### Calculated elastic constant C13, mean nearest-neighbour distance, formation energy and elastic constant C12 of crystals of space group R3 that contain oxygen

MACE 0.3.16 calculations at the MACE-MPA-0 level were carried out for 9 crystals of space group R3 that contain oxygen, and the resulting elastic constant C13, mean nearest-neighbour distance, formation energy and elastic constant C12 are tabulated below.

| crystal | C13 (GPa) | mean nearest-neighbour distance (Å) | formation energy (eV/atom) | C12 (GPa) |
|---|---|---|---|---|
| Li2BiPO6 | −3 | 1.8491 | −1.74 | 93.01 |
| Li2BiAsO6 | 7 | 1.9433 | −1.52 | 91.34 |
| Li2BiSbO6 | 13 | 2.0526 | −1.59 | 79.48 |
| Al2In2S3O3 | 36 | 2.1621 | −1.34 | 127.74 |
| Zn2Cd2GeSn3O12 | 57 | 2.0380 | −1.61 | 117.51 |
| Al3BiO6 | 85 | 1.9396 | −2.59 | 132.90 |
| TiCu2SnO6 | 97 | 1.9772 | −1.64 | 166.04 |
| AlCuSn2O6 | 99 | 1.9959 | −1.78 | 151.79 |
| NaLiIr2O6 | 129 | 1.9890 | −1.18 | 117.21 |

Crystals with a higher elastic constant C12 tend to have a higher elastic constant C13 as well. This tendency is not followed by Al3BiO6 and NaLiIr2O6. Although Al3BiO6 has the higher elastic constant C12 (132.90 GPa against 117.21 GPa), its elastic constant C13 is lower (85 GPa against 129 GPa). The elastic constant C13 is 57 GPa for Zn2Cd2GeSn3O12 and 129 GPa for NaLiIr2O6, a clear difference, even though the elastic constant C12 is almost the same (117.51 GPa and 117.21 GPa). Averaged over the 4 crystals that contain bismuth, the elastic constant C13 is 26 GPa. For the other crystals the average is 84 GPa. In the series Li2BiPO6 −3 GPa, Li2BiAsO6 7 GPa, Li2BiSbO6 13 GPa, a single element is replaced by the next one down its group, and the elastic constant C13 rises at each step.